Calculated gap between filled and empty levels, maximum shift of a host atom and defect formation energy of point defects in crystals that contain silicon

Calculations with PBEsol, performed in the unnamed plane-wave code, provide the gap between filled and empty levels, maximum shift of a host atom and defect formation energy of the 6 point defects in crystals that contain silicon gathered in the following table.

| crystal | crystal structure | defect | gap between filled and empty levels (eV) | max. shift of a host atom (Å) | defect formation energy (eV) |
|---|---|---|---|---|---|
| Si3CO8 | C2 | O vacancy (site 2 of 4), cell of 23 atoms | 5.56 | 0.643 | 4.6 |
| SiGe3Sn2N8 | R3m | Sn-on-Ge antisite, cell of 28 atoms | 1.38 | 0.106 | 0.8 |
| Si2Ge | Cm | Ge-on-Si antisite (site 2 of 8), cell of 24 atoms | 0.38 | 0.035 | 0.0 |
| BaSi2 | P4_332 | Ba interstitial, cell of 25 atoms | 0.00 | 3.115 | 4.6 |
| Si2Ge3SnN8 | R3m | N vacancy (next to 2 Ge and 2 Si), cell of 27 atoms | 0.00 | 0.172 | 3.5 |
| SiGeSn2O8 | P2 | Sn vacancy (site 1 of 2), cell of 47 atoms | 0.00 | 0.219 | 11.3 |

Crystals with a higher defect formation energy tend to have a larger maximum shift of a host atom as well. Not every pair follows this pattern. Although the Sn vacancy in SiGeSn2O8 has a higher defect formation energy than the Ba interstitial in BaSi2, 11.3 eV versus 4.6 eV, its maximum shift of a host atom of 0.219 Å is smaller than that of the Ba interstitial in BaSi2, which is 3.115 Å. Of all entries, the Sn vacancy in SiGeSn2O8 shows the highest defect formation energy and the Ge-on-Si antisite in Si2Ge the lowest. The defects considered here are neutral, and their energies refer to atoms exchanged with the pure elements.